## Survey of estimated Vickers hardness and lattice parameter a in crystals of space group P3m1 that contain phosphorus

This table brings together the estimated Vickers hardness and lattice parameter a of 9 crystals of space group P3m1 that contain phosphorus. The numbers come from calculations with PBEsol in Quantum ESPRESSO.

```
crystal,estimated Vickers hardness (GPa),a (Å)
AlB2SbP2,11,3.584
Ga2BP3,10,3.631
AlGa2AsP2,7,3.902
Ga3As2P,7,3.951
InBP2,7,3.601
GaInP2,6,3.984
GaIn2AsP2,5,4.102
Ga2In4As3P3,5,4.130
In2SbP,3,4.368
```

There is a general tendency for a higher estimated Vickers hardness to come with a smaller lattice parameter a, with some exceptions. Compare Ga2BP3 with InBP2: the estimated Vickers hardness is higher for Ga2BP3 (10 GPa against 7 GPa), while the lattice parameter a is larger (3.631 Å against 3.601 Å). Among these crystals, AlB2SbP2 has the highest estimated Vickers hardness, at 11 GPa, while In2SbP has the lowest estimated Vickers hardness, at 3 GPa.